Below you'll find the density and volume per atom of 11 crystals of space group Pnma that contain silicon. Everything was calculated in UPET at the PET-OMat-S level. The mean atomic mass is fixed by the formula alone and isn't an output of the calculations.

```
crystal  density (g/cm³)  volume per atom (Å³)  mean atomic mass (u)
BaSi2                3.6                  29.7                  64.5
HfSi                10.0                  17.2                 103.3
HfPdSi              10.6                  16.3                 104.3
PtSi                12.1                  15.3                 111.6
PdSi                 7.4                  15.1                  67.3
ScNiSi               4.9                  14.9                  43.9
ScCoSi               5.0                  14.6                  44.0
CoMoSi               8.0                  12.6                  61.0
NiSi                 5.9                  12.1                  43.4
VCoSi                6.3                  12.1                  46.0
Ni2Si                7.4                  11.0                  48.5
```

In most cases, a crystal with a larger volume per atom also has a higher mean atomic mass. It doesn't hold for BaSi2 compared with PtSi. Its volume per atom is larger (29.7 Å³ against 15.3 Å³), yet its mean atomic mass, at 64.5 u, is lower than that of PtSi, at 111.6 u. Of all the crystals listed, BaSi2 comes out with the largest volume per atom, 29.7 Å³, while Ni2Si has the smallest, 11.0 Å³.